Point defects in crystals that contain indium: change in volume per atom and distance to the site's neighbours

The table below lists 7 point defects in crystals that contain indium with their change in volume per atom and distance to the site's neighbours, all calculated with PBEsol in CP2K.

| crystal | crystal structure | defect | change in volume (%) | mean distance to neighbours (Å) |
|---|---|---|---|---|
| KIn6Au4 | P-6m2 | 8.33% Cd | -0.354 | 2.9067 |
| Ga3InSb4 | P-43m | Cd-doped, cell of 32 atoms | -0.378 | 2.7631 |
| In4SbAs2N | Pmm2 | 25% C | -6.950 | 2.2027 |
| AlInSbAs | P3m1 | Ge-doped, cell of 36 atoms | 0.481 | 2.6812 |
| In3SbAsP | Pm | 16.7% Cd | -0.880 | 2.6337 |
| Ga3InN4 | P3m1 | 16.7% Sn | 5.553 | 2.1943 |
| InAs | wurtzite | Ge-doped, cell of 36 atoms | -0.529 | 2.5594 |

We see no clear link between the change in volume per atom and the distance to the site's neighbours for these crystals. Looking at the distance to the site's neighbours, KIn6Au4 with 8.33% Cd comes out on top with 2.9067 Å, and Ga3InN4 with 16.7% Sn comes last with 2.1943 Å.